Listed are 9 crystals that contain nitrogen with their band gaps, as calculated with r2SCAN in VASP. Unlike the other quantities, the mean atomic mass is taken from the formula rather than calculated.

\begin{tabular}{lrrr}
\hline
crystal & structure & mean atomic mass (u) & band gap (eV) \\
\hline
BN & P2\_1/m & 12 & 4.8 \\
Si5CN8 & Pm & 19 & 2.3 \\
GaAl3N4 & P-43m & 26 & 4.0 \\
TiN & rock salt & 31 & 0.0 \\
GaN & I-4m2 & 42 & 2.0 \\
YN & rock salt & 51 & 0.6 \\
LaYN2 & P3m1 & 64 & 2.2 \\
Ga4As3N & Pmm2 & 65 & 0.0 \\
Zr2N & P4/mmm & 65 & 0.0 \\
\hline
\end{tabular}

In most cases the mean atomic mass is lower where the band gap is larger. Although the band gap of LaYN2 is larger than that of TiN (2.2 eV against 0.0 eV), its mean atomic mass is higher (64 u against 31 u).